The table below gives the ionisation energy and band gap of 13 films with (0001) faces, calculated with HSE06@PBE in GPAW 26.7.0. Before these calculations, the structures were relaxed with PBEsol.

| crystal | crystal structure | film | ionisation energy (eV) | band gap (eV) |
|---|---|---|---|---|
| CO2(0001) | P3_221 | 4.6 Å | 10.7 | 7.7 |
| Al2O3(0001) | R-3c | 6.5 Å | 8.3 | 6.8 |
| YOF(0001) | R-3m | 18.8 Å | 7.6 | 6.4 |
| LiNbO3(0001) | R-3 | 14.2 Å | 7.9 | 5.9 |
| Lu2O3(0001) | P-3m1 | 11.4 Å | 8.0 | 5.6 |
| Al8In2O15(0001) | – | 11 Å, In at the surface | 5.9 | 3.7 |
| Al3InO6(0001) | – | 9 Å, In at the surface | 5.8 | 3.6 |
| GaInO3(0001) | R-3 | 4.7 Å | 6.6 | 2.9 |
| In2O3(0001) | R-3c | 12.1 Å | 7.5 | 2.7 |
| Rh2O3(0001) | R-3c | 9.2 Å | 6.0 | 1.7 |
| CaCd2Sb2(0001) | – | 8 Å, Cd at the surface | 4.4 | 1.4 |
| Si3F(0001) | – | 10 Å, H-capped, F at the surface | 6.6 | 1.3 |
| CaMg2Bi2(0001) | P-3m1 | 22.8 Å | 4.0 | 1.2 |

Crystals with a larger band gap tend, on the whole, to have a higher ionisation energy as well. An exception can be seen in Al3InO6(0001), whose band gap (3.6 eV) is larger than that of Si3F(0001) (1.3 eV), while its ionisation energy (5.8 eV) is lower than that of Si3F(0001) (6.6 eV).